### Computed values of lattice parameter a and density of states near the Fermi level for crystals with the rock-salt structure

For 8 crystals with the rock-salt structure, the lattice parameter a and density of states near the Fermi level were obtained from OFR2 calculations carried out with VASP, and the results are collected in the following table.

| crystal | a (Å) | DOS within 0.2 eV of the Fermi level (states/eV per atom) |
|---|---|---|
| TaN | 4.39 | 0.42 |
| BeTe | 5.34 | 0.31 |
| GaSb | 5.69 | 0.56 |
| HgS | 5.49 | 0.47 |
| GaAs | 5.29 | 0.54 |
| GaP | 5.10 | 0.53 |
| CdSe | 5.64 | 0.27 |
| HgSe | 5.69 | 0.53 |

- The extremes of the density of states near the Fermi level in this set are GaSb, at 0.56 states/eV per atom, and CdSe, at 0.27 states/eV per atom, the former being the highest and the latter the lowest.
- Within this set, the density of states near the Fermi level does not follow the lattice parameter a in any recognizable way.
- Those 3 crystals in the table that contain gallium average 0.54 states/eV per atom in density of states near the Fermi level, while the others average 0.40 states/eV per atom.
- For BeTe the lattice parameter a is 5.34 Å and for GaAs it is 5.29 Å, nearly the same value, but the density of states near the Fermi level is 0.31 states/eV per atom for the former and 0.54 states/eV per atom for the latter.